For 10 crystals that contain aluminium we have calculated the maximum zone-centre phonon frequency without LO shift, mean nearest-neighbour distance and minimum optical phonon frequency with SevenNet-0, using SevenNet 0.13.0, and the results are collected in the following table.

| crystal | max. phonon at Γ, no LO shift (cm⁻¹) | mean nearest-neighbour distance (Å) | min. optical phonon at Γ (cm⁻¹) |
|---|---|---|---|
| Al3Si5N9O (Pbcm) | 1248 | 1.735 | −273.2 |
| Al2SnPbO6 (R32) | 723 | 1.993 | −193.1 |
| Y2ScAlN4 (R-3m) | 640 | 2.278 | 100.6 |
| LaSc2AlO6 (P-3m1) | 637 | 2.110 | −188.0 |
| Al2In4Sb5N (P3m1) | 514 | 2.622 | −255.4 |
| Al6AsP5 (P-4m2) | 418 | 2.390 | 71.5 |
| Al2PtIr (P4/mmm) | 388 | 2.634 | 37.4 |
| Mn2AlSb (P2_1) | 351 | 2.562 | 78.8 |
| EuAlGa3 (I4mm) | 285 | 2.713 | 46.4 |
| AlAg (R-3m) | 265 | 2.770 | 121.7 |

Of all the crystals in the table, AlAg has the largest mean nearest-neighbour distance, 2.770 Å, and Al3Si5N9O the smallest, 1.735 Å. As a broad tendency, the crystals with the larger mean nearest-neighbour distance are those with the lower maximum zone-centre phonon frequency without LO shift, but the tendency admits exceptions. Compare Y2ScAlN4 with LaSc2AlO6. The mean nearest-neighbour distance is 2.278 Å for Y2ScAlN4 and 2.110 Å for LaSc2AlO6, so that of Y2ScAlN4 is larger. Even so, the maximum zone-centre phonon frequency without LO shift of Y2ScAlN4, 640 cm⁻¹, is higher than that of LaSc2AlO6, 637 cm⁻¹. The reader should read any negative entry in the table as an imaginary frequency, and an imaginary frequency means that the structure, as given, is not stable. These calculations do not tell us whether every crystal listed can be made. Some of them have so far existed only on paper.